# Table of mean nearest-neighbour distance and density for a set of crystals that contain fluorine

Calculations with PET-MAD-S 1.6+D3(BJ) in UPET 0.3.1 have now been completed for 9 crystals that contain fluorine, and the table presents the resulting mean nearest-neighbour distance and density. The mean atomic mass is given by the composition and is therefore independent of the calculations reported here.

| crystal | structure | mean nearest-neighbour distance (Å) | mean atomic mass (u) | density (g/cm³) |
|---|---|---|---|---|
| AsF5 | P6_3/mmc | 1.6927 | 28.32 | 3.4 |
| CaLiAlF6 | P312 | 1.8787 | 20.89 | 3.0 |
| AlAuF4 | Cmmm | 1.9014 | 49.99 | 6.1 |
| SbF5 | P6_3/mmc | 1.8622 | 36.12 | 3.8 |
| Ti3Br4Cl2F6 | C2/m | 2.0988 | 43.21 | 3.0 |
| KHF2 | I4/mcm | 1.5333 | 19.53 | 2.5 |
| YF3 | ReO3 type | 2.1707 | 36.48 | 3.0 |
| Cs7KF8 | Fm-3m | 2.9083 | 70.09 | 4.5 |
| KMgF3 | cubic perovskite | 2.1431 | 24.08 | 3.2 |

On the whole, mean nearest-neighbour distance and mean atomic mass move in the same direction across the table, although individual crystals depart from this. This does not hold for CaLiAlF6 and AsF5. The mean nearest-neighbour distance is 1.8787 Å for CaLiAlF6 and 1.6927 Å for AsF5, while the mean atomic mass is 20.89 u and 28.32 u, so the mean atomic mass of CaLiAlF6 is lower.